For 17 crystals of four elements I have put together the density of states near the Fermi level, density and maximum atomic spin moment below. None of these numbers are measured. They come from PBEsol calculations run in VASP. I should add that the mean atomic mass was not calculated in the runs. You get it from the formula alone.

```
crystal      structure  DOS within 0.2 eV of the Fermi level (states/eV per atom)  density (g/cm³)  mean atomic mass (u)  max. spin moment of an atom (μB)
Co3Ni2IrRu2       Pmmm                                                      1.229            12.30                    86                               1.5
Ti2Ta2Co5Ni       P4mm                                                      1.111            10.63                    81                               1.1
ZrCoMoSi2        I-4m2                                                      0.968             6.75                    60                               0.7
Cr3GaFe3Bi          Pm                                                      0.888             9.61                    75                               2.0
CoNi2Ir3Si3       P3m1                                                      0.786            11.48                    93                               0.7
ZrHfV2N4        P4/mmm                                                      0.719             8.64                    53                               0.8
MnFe2CoB2           Cm                                                      0.716             8.01                    41                               1.8
MnFeNi3Pd3        Amm2                                                      0.685            10.05                    76                               3.6
Ca2FeMoSi2       P-4m2                                                      0.683             4.10                    48                               2.1
ZrIrMo2Si4          Pm                                                      0.672             8.32                    73                               0.4
TiAl3CoW          Amm2                                                      0.656             7.28                    62                               0.4
ZrCo2PbO6       P4/mmm                                                      0.478             8.41                    51                               0.2
Mn2GaCo4Sn        R-3m                                                      0.442             9.23                    67                               2.9
BaLaFe2O6        Fm-3m                                                      0.338             7.01                    48                               2.7
TiRuPb2O6         I4/m                                                      0.320             9.07                    66                               1.3
LaScNiO4          I4mm                                                      0.259             6.26                    44                               0.3
ScTiAl2O6        P-3m1                                                      0.184             3.99                    24                               0.8
```

MnFeNi3Pd3 has the largest maximum atomic spin moment in the table, at 3.6 μB. The smallest maximum atomic spin moment belongs to ZrCo2PbO6, at 0.2 μB. I could not find any clear connection between the maximum atomic spin moment and the density in these crystals. Among the 3 crystals that contain manganese, the maximum atomic spin moment averages 2.8 μB, while the other crystals average 1.1 μB.